The table lists the band gaps of 8 crystals that contain strontium, calculated with mBJ in VASP. The geometries entering these calculations had been relaxed with PBEsol. No calculation enters the mean atomic mass, which is fixed by the chemical formula.

| crystal | structure | mean atomic mass (u) | band gap (eV) |
|---|---|---|---|
| Sr2ZrPbO6 | P4/m | 57 | 2.2 |
| Sr3HfSn2O9 | P4/mmm | 55 | 3.6 |
| Sr2ZrHfO6 | P4/mcc | 54 | 5.0 |
| Sr2TiPbO6 | I4/m | 53 | 2.6 |
| Sr2HfTiO6 | P4mm | 50 | 3.8 |
| Sr2ZrSnO6 | I4/m | 48 | 5.3 |
| SrSb2O6 | P-31m | 47 | 4.8 |
| SrHfAl2O6 | R32 | 42 | 5.1 |

Crystals with a higher mean atomic mass tend to have a smaller band gap. The trend does not hold for Sr2ZrHfO6 and Sr2HfTiO6. Although the mean atomic mass of Sr2ZrHfO6 is higher (54 u compared with 50 u), its band gap is larger, at 5.0 eV against 3.8 eV. Sr2ZrSnO6 has the largest band gap in the table, and Sr2ZrPbO6 has the smallest band gap.